## Maximum gap near the Fermi level and maximum atomic spin moment of point defects in crystals that contain silicon

Below you'll find maximum gap near the Fermi level and maximum atomic spin moment for 7 point defects in crystals that contain silicon. These are calculated values. I used VASP with mBJ. All crystal structures come from an earlier relaxation with HSE06.

| crystal | crystal structure | defect | max. gap near the Fermi level (eV) | max. spin moment of an atom (μB) |
|---|---|---|---|---|
| Si5SnN8 | Pm | N vacancy (site 4 of 8), cell of 27 atoms | 1.1 | 0.2 |
| Si3N4 | P6_3/m | Pd-doped, cell of 42 atoms | 3.3 | 0.8 |
| CdSiP2 | I-42d | Mn-doped, cell of 40 atoms | 1.7 | 4.1 |
| MgSiN2 | Pna2_1 | Ge-doped, cell of 32 atoms | 1.9 | 0.4 |
| SiO2 | I-42d | 25% Bi | 4.1 | 0.4 |
| Si3Sn3N8 | C2 | Sn vacancy (site 2 of 2), cell of 27 atoms | 1.9 | 0.6 |
| SiN2 | Pa-3 | Se-doped, cell of 24 atoms | 2.9 | 0.4 |

I see no clear link between maximum gap near the Fermi level and maximum atomic spin moment in this table. The maximum gap near the Fermi level ranges from 1.1 eV for the N vacancy in Si5SnN8 to 4.1 eV for SiO2 with 25% Bi.